The table lists outward shift of the neighbours and maximum shift of a host atom for 14 point defects in crystals that contain germanium, all calculated at the PBEsol level with GPAW.

| crystal | crystal structure | defect | mean outward shift of neighbours (Å) | max. shift of a host atom (Å) |
|---|---|---|---|---|
| Si2GeSn | Pmm2 | Sn vacancy (site 1 of 2), cell of 23 atoms | -0.8 | 2.50 |
| Si3Ge7 | Imm2 | Ge vacancy (site 1 of 4), cell of 29 atoms | -0.6 | 2.22 |
| Si3Ge2 | Cm | Si vacancy (site 3 of 6), cell of 29 atoms | -0.4 | 0.70 |
| Na6GeSe | P-6m2 | Na vacancy (9-fold site), cell of 23 atoms | -0.4 | 0.61 |
| Si5Ge | Pm | Ge vacancy (site 2 of 2), cell of 23 atoms | -0.1 | 0.33 |
| Ag2WGeSe6 | R3 | W-on-Ag antisite (site 1 of 2), cell of 30 atoms | -0.2 | 0.32 |
| Si2Ge3Sn | P3m1 | Sn-on-Si antisite (site 1 of 2), cell of 24 atoms | 0.1 | 0.21 |
| Si5GeSn2 | Cmm2 | Si-on-Sn antisite, cell of 32 atoms | -0.2 | 0.17 |
| Ge2SiN4 | P2_1/m | N vacancy (site 4 of 4), cell of 27 atoms | -0.1 | 0.11 |
| Si8GeC3 | P3m1 | Ge-on-Si antisite (site 5 of 8), cell of 36 atoms | 0.1 | 0.10 |
| SiGeO4 | Cmmm | Ge-on-Si antisite, cell of 24 atoms | 0.1 | 0.08 |
| SiGe15 | Pm | Si-on-Ge antisite (site 8 of 15), cell of 32 atoms | 0.0 | 0.04 |
| SiGe | Cm | Ge-on-Si antisite (next to 3 Ge and 1 Si), −2% biaxial strain in the (11-20) plane, cell of 32 atoms | 0.0 | 0.04 |
| W3MoSi7Ge | Pmm2 | Ge-on-Si antisite (site 1 of 5), cell of 24 atoms | 0.0 | 0.03 |

In general, the maximum shift of a host atom falls as the outward shift of the neighbours rises, with a few departures. The Sn-on-Si antisite in Si2Ge3Sn and the Si-on-Ge antisite in SiGe15 go against this: the Sn-on-Si antisite in Si2Ge3Sn has the larger outward shift of the neighbours (0.1 Å against 0.0 Å), yet its maximum shift of a host atom is larger, 0.21 Å against 0.04 Å.

The Ge-on-Si antisite in Si8GeC3 is a further exception: its outward shift of the neighbours of 0.1 Å is larger than the 0.0 Å of the Ge-on-Si antisite in W3MoSi7Ge, yet its maximum shift of a host atom, 0.10 Å, is larger than that of the Ge-on-Si antisite in W3MoSi7Ge (0.03 Å). Of all entries, the Sn vacancy in Si2GeSn has the largest maximum shift of a host atom (2.50 Å) and the Ge-on-Si antisite in W3MoSi7Ge the smallest (0.03 Å).